This table lists 11 films that contain molybdenum together with their density of states near the Fermi level and work function, each computed with PBE as implemented in CP2K. All structures had been optimised with PBEsol before the present calculations.

```
crystal          crystal structure                     film  DOS within 0.2 eV of the Fermi level (states/eV per atom)  work function (eV)
NaMoO2(11-20)                 R-3m                    4.2 Å                                                      0.596                2.35
TaFe2MoSi4(001)                  –   9 Å, Ta at the surface                                                      0.641                3.63
CoMo2S4(100)                  C2/m                   11.0 Å                                                      0.574                3.79
WMo4C5(010)                      –  14 Å, Mo at the surface                                                      0.340                3.90
Mo5As4(110)                   I4/m                    6.8 Å                                                      0.883                4.17
WMoN(110)                   I4_1md                    7.5 Å                                                      0.606                4.23
WMo2N3(11-20)                P-6m2                    7.1 Å                                                      0.601                4.37
RhMo(11-20)                WC type                    8.2 Å                                                      1.232                4.47
TaWMo(010)                    Fmm2                    4.5 Å                                                      1.116                4.62
Pt2Mo(010)                    Immm                    5.9 Å                                                      1.325                4.76
Ir3Mo(111)              Cu3Au type                    4.4 Å                                                      0.991                5.31
```

A higher density of states near the Fermi level is, for the most part, accompanied by a larger work function. One exception is NaMoO2(11-20) relative to WMo4C5(010). The density of states near the Fermi level is 0.596 states/eV per atom for NaMoO2(11-20) and 0.340 states/eV per atom for WMo4C5(010), but the work function of NaMoO2(11-20), 2.35 eV, is smaller than the 3.90 eV of WMo4C5(010).